For each of 15 crystals of space group Pm, the following table gives the Young's modulus, longitudinal speed of sound, lattice parameter b and Poisson's ratio as calculated with Stillinger-Weber in LAMMPS 22 Jul 2025.

| crystal | Young's modulus (GPa) | longitudinal speed of sound (km/s) | b (Å) | Poisson's ratio |
|---|---|---|---|---|
| ZnCd3SeS3 | 97.46 | 4.860 | 4.1021 | 0.248 |
| Cd4Te2SeS | 64.50 | 3.803 | 4.3784 | 0.277 |
| ZnCd7Te4Se2S2 | 66.42 | 3.894 | 4.3445 | 0.282 |
| ZnCd2HgSe2S2 | 81.17 | 4.235 | 4.1301 | 0.290 |
| Cd10Te8SeS | 56.73 | 3.587 | 4.4977 | 0.291 |
| ZnCd3Te4 | 53.11 | 3.525 | 4.5112 | 0.305 |
| ZnCd2Te3 | 53.31 | 3.551 | 4.4898 | 0.308 |
| Zn8Cd2Te3Se4S3 | 83.01 | 4.679 | 4.0960 | 0.308 |
| Zn4TeSeS2 | 93.98 | 5.257 | 4.0270 | 0.317 |
| Zn6Te3Se2S | 86.08 | 4.809 | 4.1292 | 0.320 |
| Zn5Cd2HgS8 | 88.11 | 5.124 | 3.9646 | 0.322 |
| Zn8TeSe2S5 | 89.51 | 5.306 | 3.9647 | 0.324 |
| Zn4CdHgS6 | 84.09 | 5.021 | 3.9497 | 0.330 |
| Zn5CdHg2S8 | 82.53 | 4.899 | 3.9634 | 0.338 |
| ZnHg3Te2Se2 | 45.83 | 3.058 | 4.3198 | 0.344 |

There is a general tendency for the lattice parameter b to be smaller where the longitudinal speed of sound is higher. One deviation concerns Cd10Te8SeS and ZnHg3Te2Se2, where the longitudinal speed of sound is higher for Cd10Te8SeS (3.587 km/s, compared with 3.058 km/s for ZnHg3Te2Se2) but the lattice parameter b of Cd10Te8SeS (4.4977 Å) is larger than that of ZnHg3Te2Se2 (4.3198 Å). With 4.5112 Å, ZnCd3Te4 shows the largest lattice parameter b in the table, while the smallest lattice parameter b, 3.9497 Å, belongs to Zn4CdHgS6.